Calculated transverse speed of sound, electronic permittivity and bulk modulus of crystals that contain oxygen

For 17 crystals that contain oxygen, the transverse speed of sound, electronic permittivity and bulk modulus were calculated with PBEsol using VASP 6.6.1, and the results are given below.

```
crystal               transverse speed of sound (km/s)  electronic relative permittivity  bulk modulus (GPa)
NbAlO4 (P2_12_12)                                  4.6                               5.5               212.2
ZrSiGeSnO8 (Pm)                                    4.4                               4.5               222.9
Mg3Zn2O5 (R-3m)                                    4.3                               3.8               170.6
ScAsO4 (I4_1/amd)                                  4.1                               4.2               156.3
Ba2ZrSnO6 (Fm-3m)                                  3.8                               4.6               158.3
Ca2TiSnO6 (R3)                                     3.6                               4.4               138.6
YScSiGeO7 (P1)                                     3.6                               3.6               135.7
ThHfSi2O8 (I-4m2)                                  3.4                               3.9               196.9
CdTiO3 (R3c)                                       3.2                               6.5               150.1
Zn2GaIn3O8 (R-3m)                                  3.1                               4.7               155.3
HfZnO3 (R3c)                                       3.1                               4.8               189.0
NaHO (P2_1/m)                                      2.6                               2.4                30.4
Li2H4BrClO2 (P2_1/m)                               2.6                               2.9                28.5
Na2GaH4ClO4 (P4/nmm)                               2.6                               2.5                33.1
MoPbO4 (I4_1/a)                                    2.0                               5.5                74.7
InPO4 (P3_121)                                     1.6                               3.0                18.8
ScSbO4 (I-4)                                       1.5                               2.4                 8.2
```

At 4.6 km/s, the transverse speed of sound of NbAlO4 is the highest in the table. The lowest is that of ScSbO4, at 1.5 km/s. A higher bulk modulus is, as a rule, accompanied by a higher transverse speed of sound. ThHfSi2O8 and ScAsO4 go against this tendency. The bulk modulus of ThHfSi2O8 is higher (196.9 GPa against 156.3 GPa), yet its transverse speed of sound is lower: 3.4 km/s against 4.1 km/s. HfZnO3 and Ca2TiSnO6 also break the tendency: HfZnO3 has the higher bulk modulus (189.0 GPa against 138.6 GPa), yet its transverse speed of sound is lower (3.1 km/s against 3.6 km/s). Of the crystals, 3 contain tin. Their mean transverse speed of sound is 3.9 km/s, compared with 3.0 km/s for the remainder.